Below are 9 crystals with the cubic perovskite structure. For each, density, density of states near the Fermi level and lattice parameter a were computed with vdW-DF-cx in SIESTA 5.4.2.

| crystal | density (g/cm³) | DOS within 0.2 eV of the Fermi level (states/eV per atom) | a (Å) |
|---|---|---|---|
| BaTaO3 | 8.91 | 0.2 | 4.087 |
| LaCuO3 | 7.33 | 0.2 | 3.843 |
| LaAgO3 | 7.27 | 0.2 | 4.068 |
| BaNbO3 | 6.74 | 0.2 | 4.093 |
| CsNbSe3 | 5.65 | 0.5 | 5.143 |
| BaInH3 | 5.37 | 0.4 | 4.288 |
| BaScO3 | 5.30 | 1.1 | 4.163 |
| CsNbS3 | 4.55 | 0.4 | 4.897 |
| KHgCl3 | 4.08 | 0.0 | 5.203 |

At the top for lattice parameter a stands KHgCl3, with 5.203 Å. At the bottom stands LaCuO3, with 3.843 Å. Sort the rows by lattice parameter a, and the density mostly falls. CsNbSe3 and BaScO3 go against this. CsNbSe3 has the larger lattice parameter a (5.143 Å against 4.163 Å) but the higher density (5.65 g/cm³ against 5.30 g/cm³). Averaged over the 5 crystals that contain oxygen, the lattice parameter a is 4.051 Å. Over all other crystals it is 4.883 Å.